# Calculated bulk modulus, transverse speed of sound and longitudinal speed of sound of crystals that contain nitrogen

This table holds calculated bulk modulus, transverse speed of sound and longitudinal speed of sound for 14 crystals that contain nitrogen. The method was SevenNet-l3i5, run in SevenNet 0.13.0.

```
crystal         structure  bulk modulus (GPa)  transverse speed of sound (km/s)  longitudinal speed of sound (km/s)
VW4N5                I4/m               291.3                              1.87                               5.036
YGaN2              Pmc2_1               131.9                              2.49                               5.795
AlIn2P2N             Imm2                82.5                              2.54                               5.152
Nb2WCN2             P-6m2               256.1                              2.65                               5.879
Sr4MgZnN4            Cmmm                58.0                              2.68                               4.861
WMoN2                P3m1               349.9                              2.68                               6.182
AlIn6N7              C2/m               142.6                              3.00                               5.521
AlGa3PN3               Pm               119.2                              3.43                               6.356
Zr4NbN5              R-3m               253.1                              3.96                               7.457
Sc4Al3GaIn2N10         Cm               202.7                              4.04                               7.698
Al3Ga3PN5              P1               147.5                              4.04                               7.447
Y2Sc2AlN5             R3m               178.8                              4.42                               7.919
TiAl3N4             P-43m               153.2                              4.56                               8.512
BN               wurtzite               379.5                              8.97                              14.732
```

BN has the highest transverse speed of sound in the table, at 8.97 km/s. VW4N5 has the lowest, at 1.87 km/s. Where the transverse speed of sound is higher, the longitudinal speed of sound is mostly higher too.

Sr4MgZnN4 and YGaN2 break the tendency. With 2.68 km/s, the transverse speed of sound of Sr4MgZnN4 is higher than the 2.49 km/s of YGaN2. Its longitudinal speed of sound, 4.861 km/s, is lower than the 5.795 km/s of YGaN2. The tendency fails for AlIn6N7 and Nb2WCN2 too. With 3.00 km/s against 2.65 km/s, AlIn6N7 has the higher transverse speed of sound. Its longitudinal speed of sound, 5.521 km/s, is lower than the 5.879 km/s found for Nb2WCN2. Of the crystals listed, 3 contain tungsten. Their transverse speed of sound averages 2.40 km/s, against 4.01 km/s for the others.